We calculated density of states near the Fermi level and defect formation energy for 11 point defects in crystals that contain carbon. All values come from PBE calculations carried out in SIESTA 5.4.2.

| crystal | crystal structure | defect | DOS within 0.4 eV of the Fermi level (states/eV per atom) | defect formation energy (eV) |
|---|---|---|---|---|
| Hf2Ti3C2N3 | R3m | Ti vacancy (site 3 of 3), cell of 39 atoms | 0.320 | 6.37 |
| VAlC2 | P3m1 | Al-on-V antisite (5-fold site), cell of 32 atoms | 0.169 | 1.00 |
| WSiC2 | P3m1 | C-on-W antisite (site 2 of 2), cell of 32 atoms | 0.306 | 1.76 |
| ZrTiC2 | R-3m | Ti-on-Zr antisite, cell of 28 atoms | 0.171 | 0.18 |
| Ge3C | P-4m2 | Ge vacancy (next to 4 Ge), cell of 31 atoms | 0.124 | -1.02 |
| Hf2CS | R-3m | Hf-on-S antisite, cell of 28 atoms | 0.385 | 8.33 |
| TaNb2C3 | P-3m1 | Ta-on-Nb antisite, cell of 24 atoms | 0.339 | -0.11 |
| MgHfOs2C4 | P4mm | Hf-on-Mg antisite, cell of 32 atoms | 0.394 | -3.13 |
| ZrHfCN | P4/mmm | H interstitial, cell of 33 atoms | 0.241 | 1.45 |
| HfTi3CN3 | P4/mmm | Hf vacancy, cell of 31 atoms | 0.330 | 5.00 |
| TiTaCN | R3m | Ta vacancy, cell of 27 atoms | 0.280 | 2.83 |

Within this set, there is no evident tendency linking defect formation energy with density of states near the Fermi level.

Each defect is treated as neutral, and its energy is taken for atoms exchanged with the pure elements.